Table of Young's modulus and maximum zone-centre phonon frequency without LO shift for crystals that contain selenium

Below are the Young's modulus and maximum zone-centre phonon frequency without LO shift of 6 crystals that contain selenium, all computed with MACE-MPA-0 using MACE.

| crystal | structure | Young's modulus (GPa) | max. phonon at Γ, no LO shift (cm⁻¹) |
|---|---|---|---|
| Hg4SeS3 | P3m1 | 38.0 | 258 |
| In3Au5Se4 | C2/m | 14.6 | 228 |
| Na6GeSe | P-6m2 | 17.0 | 189 |
| MgZn3Se4 | Pm | 57.3 | 274 |
| MgZn3Se4 | Pmm2 | 60.1 | 279 |
| TaNbSe5 | Imma | 59.4 | 243 |

Of all entries, MgZn3Se4 (Pmm2) has the highest maximum zone-centre phonon frequency without LO shift (279 cm⁻¹) and Na6GeSe the lowest maximum zone-centre phonon frequency without LO shift (189 cm⁻¹). In most cases, a crystal with a higher Young's modulus also has a higher maximum zone-centre phonon frequency without LO shift. One exception is Na6GeSe compared with In3Au5Se4: a higher Young's modulus (17.0 GPa against 14.6 GPa), but a lower maximum zone-centre phonon frequency without LO shift (189 cm⁻¹ against 228 cm⁻¹).